Listed below are 8 films with (010) faces together with their mean nearest-neighbour distance, electron affinity, ionisation energy and surface energy. These quantities were computed with PBEsol, and the calculations were run in Quantum ESPRESSO.

```
crystal          crystal structure   film  mean nearest-neighbour distance (Å)  electron affinity (eV)  ionisation energy (eV)  surface energy (J/m²)
SiC(010)                        Cm  5.8 Å                               1.6522                     4.7                     4.8                   0.46
HfMoO5(010)                     Cm  5.7 Å                               1.8217                     4.6                     6.9                   0.39
AlGa2N3(010)                  Imm2  9.5 Å                               1.8824                     3.9                     5.9                   1.95
ScInN2(010)                   Pmmn  6.9 Å                               2.2336                     2.9                     4.2                   1.05
YSc2N3(010)                   Immm  4.6 Å                               2.1507                     2.7                     3.1                   1.14
Li3Al2GaO6(010)               C2/m  8.5 Å                               1.8896                     2.7                     6.1                   2.06
LaSi(010)                     Pnma  4.0 Å                               2.6749                     2.4                     2.7                   1.03
Rb2S(010)                     Pnma  5.0 Å                               3.1219                     1.0                     2.2                   0.16
```

In general, the mean nearest-neighbour distance tends to be smaller where the ionisation energy is higher. Li3Al2GaO6(010) and SiC(010) do not follow the tendency. The ionisation energy is 6.1 eV for Li3Al2GaO6(010) and 4.8 eV for SiC(010), so higher for Li3Al2GaO6(010), while the mean nearest-neighbour distance of Li3Al2GaO6(010) (1.8896 Å) is larger than that of SiC(010) (1.6522 Å).